For each of 10 point defects in crystals that contain phosphorus, the table gives change in volume per atom and distance to the site's neighbours. Values are results of MACE-MPA-0+D3(BJ) calculations carried out with MACE 0.3.16.

| crystal | crystal structure | defect | change in volume (%) | mean distance to neighbours (Å) |
|---|---|---|---|---|
| B12AsP | R3m | Si-doped, cell of 56 atoms | 1.4 | 1.9962 |
| PdP2 | C2/c | 4.17% Si | 0.3 | 2.3000 |
| Al2Ga3InP6 | Pmm2 | 16.7% S | 0.3 | 2.4254 |
| AlGa5As4P2 | Pm | 12.5% Ge | 0.2 | 2.4140 |
| Ga4As3P | Pm | 8.33% Ge | 0.2 | 2.4200 |
| In5AsP2N2 | I-4m2 | 10% Sn | 0.0 | 2.5296 |
| GaInAsP | I2_12_12_1 | 25% Cd | -0.3 | 2.5935 |
| Al4CdP4Se | R3m | S-doped, cell of 40 atoms | -0.6 | 2.5004 |
| Ga4In2AsP5 | Cm | Hf-doped, cell of 24 atoms | -0.8 | 2.4911 |
| SnSbPS6 | R3 | Ga-doped, cell of 36 atoms | -1.8 | 2.5205 |

There is a tendency for the distance to the site's neighbours to be smaller in crystals whose change in volume per atom is larger, with some exceptions. In5AsP2N2 with 10% Sn and Hf-doped Ga4In2AsP5 do not follow this tendency. In5AsP2N2 with 10% Sn has the larger change in volume per atom (0.0 % against -0.8 %), but its distance to the site's neighbours (2.5296 Å) is larger than that of Hf-doped Ga4In2AsP5 (2.4911 Å). At the upper end of the distance to the site's neighbours range is GaInAsP with 25% Cd with 2.5935 Å. At the lower end is Si-doped B12AsP with 1.9962 Å. Splitting the table by whether the crystals contain indium gives mean distances to the site's neighbours of 2.5099 Å for those 4 crystals and 2.3585 Å for the others.